**Computed ionisation energy, electron affinity, surface energy relative to the bulk and H2 and band gap of films with (11-20) faces that contain germanium**

Listed here are 9 films with (11-20) faces that contain germanium together with their ionisation energy, electron affinity, surface energy relative to the bulk and H2 and band gap, each obtained from an r2SCAN calculation in the unnamed plane-wave code.

| crystal | crystal structure | film | ionisation energy (eV) | electron affinity (eV) | surface energy against bulk and H2 (J/m²) | band gap (eV) |
|---|---|---|---|---|---|---|
| Si3Ge(11-20) | P3m1 | 15.6 Å, H-capped | 4.536 | 3.4 | 0.19 | 1.10 |
| Si2GeSn(11-20) | P3m1 | 4.1 Å, H-capped | 5.615 | 2.5 | 0.21 | 3.08 |
| Si2Ge3Sn(11-20) | P3m1 | 4.0 Å, H-capped | 5.119 | 2.8 | 0.22 | 2.30 |
| SiGe(11-20) | wurtzite | 9.9 Å, H-capped | 4.724 | 3.1 | 0.24 | 1.59 |
| SiGe3Sn2(11-20) | P3m1 | 8.4 Å, H-capped | 4.646 | 3.5 | 0.27 | 1.19 |
| GeSn(11-20) | P3m1 | 8.6 Å, H-capped | 4.584 | 3.8 | 0.30 | 0.76 |
| Ge3Sn(11-20) | P3m1 | 6.2 Å, H-capped | 5.100 | 3.1 | 0.32 | 2.02 |
| Ge2Sn(11-20) | P3m1 | 8.5 Å, H-capped | 4.588 | 3.6 | 0.35 | 1.00 |
| GeSn3(11-20) | P3m1 | 4.5 Å, H-capped | 5.456 | 2.9 | 0.41 | 2.53 |

Sorting the table by ionisation energy shows the band gap changing in the same direction in most cases, if not in all. Among the crystals that break the pattern are GeSn(11-20) and Si3Ge(11-20), where a higher ionisation energy for GeSn(11-20) (4.584 eV against 4.536 eV) goes with a smaller band gap (0.76 eV against 1.10 eV). The ionisation energy ranges from 4.536 eV for Si3Ge(11-20) to 5.615 eV for Si2GeSn(11-20).